Using UPET, PET-MAD-S 1.6 calculations were carried out for 9 silicon vacancies. The table holds their calculated maximum shift of a host atom, defect formation energy and outward shift of the neighbours.

```
crystal	crystal structure	defect	max. shift of a host atom (Å)	defect formation energy (eV)	mean outward shift of neighbours (Å)
VSiC2	P3m1	Si vacancy (site 1 of 2), cell of 31 atoms	0.240	6.33	0.2
Si3Ge	P3m1	Si vacancy (next to 1 Ge and 3 Si), −1.5% biaxial strain in the (0001) plane, cell of 35 atoms	0.311	3.74	-0.2
SiGe	Imm2	Si vacancy (next to 2 Ge and 2 Si), cell of 29 atoms	0.365	3.36	-0.3
Si3Ge4Sn	P3m1	Si vacancy (site 3 of 3), cell of 31 atoms	0.385	3.01	-0.2
Si3GeSn	R3m	Si vacancy (site 1 of 6), cell of 29 atoms	1.586	3.01	-0.5
Hf2PtIrSi2	Pmc2_1	Si vacancy (site 2 of 2), cell of 23 atoms	0.173	2.59	-0.1
Si7Sn5	Cm	Si vacancy (site 5 of 7), cell of 23 atoms	0.785	2.56	-0.2
Si4PbC5	R3m	Si vacancy (site 2 of 4), cell of 29 atoms	2.200	0.63	-0.8
Si3C	P3m1	Si vacancy (site 1 of 9), cell of 35 atoms	0.456	-0.04	-0.4
```

Of all entries, the Si vacancy in Si4PbC5 gave the largest maximum shift of a host atom (2.200 Å) and the Si vacancy in Hf2PtIrSi2 the smallest (0.173 Å). Crystals with a larger outward shift of the neighbours mostly had a smaller maximum shift of a host atom. Against this, the Si vacancy in Si7Sn5 had a larger outward shift of the neighbours than the Si vacancy in SiGe (−0.2 Å and −0.3 Å), while its maximum shift of a host atom was larger (0.785 Å and 0.365 Å).

Defect energies were given for neutral defects, with atoms exchanged against the pure elements.